Below are 17 point defects in crystals that contain oxygen. The change in volume per atom and distance to the site's neighbours in the table come from MACE-MPA-0 calculations run in MACE 0.3.16.

```
crystal    crystal structure                                           defect  change in volume (%)  mean distance to neighbours (Å)
CoCuO4                  Cmmm                       Au-doped, cell of 24 atoms                  3.76                            2.024
ScTaO4                 I-4m2                                            25% F                  6.45                            2.300
TiSiO4                  P321                        B-doped, cell of 36 atoms                 -3.40                            1.467
Mg2SiO4               spinel                       Sb-doped, cell of 56 atoms                  2.85                            2.296
SrSnCO                  P3m1                       Cl-doped, cell of 36 atoms                  2.10                            2.735
CaCdC2O6                 R-3                       Ag-doped, cell of 40 atoms                  0.06                            2.407
CO2                     Ima2                                          4.17% P                  3.76                            1.900
HfGeO4                  Cmmm                       Ga-doped, cell of 24 atoms                  1.15                            2.035
La2O3                  P-3m1                                         16.7% Sr                  2.42                            2.641
CoPdO2                  R-3m                       Fe-doped, cell of 28 atoms                  1.79                            2.026
BaSnO3                P4/mmm  16.7% In, −3% biaxial strain in the (001) plane                  1.49                            2.129
HfTiGe2O8               Cmmm                       Ta-doped, cell of 24 atoms                  3.13                            2.006
PbTiO3                  I4/m                       Bi-doped, cell of 40 atoms                  0.22                            2.357
Li2TaNbO6               Amm2                        W-doped, cell of 40 atoms                  0.15                            1.968
HfO2                  Pca2_1                        N-doped, cell of 24 atoms                  0.65                            2.097
TaInO4                  P2/c                                          6.25% H                  0.63                            2.140
Cu7AgO4                 P2/m                        P-doped, cell of 24 atoms                  4.00                            2.177
```

The extremes of the change in volume per atom are ScTaO4 with 25% F at 6.45 % and B-doped TiSiO4 at -3.40 %. I could not find a consistent link between the distance to the site's neighbours and the change in volume per atom in these data. Split the table into the 3 crystals that contain titanium and the others: the mean change in volume per atom is -0.02 % for the first group and 2.23 % for the second.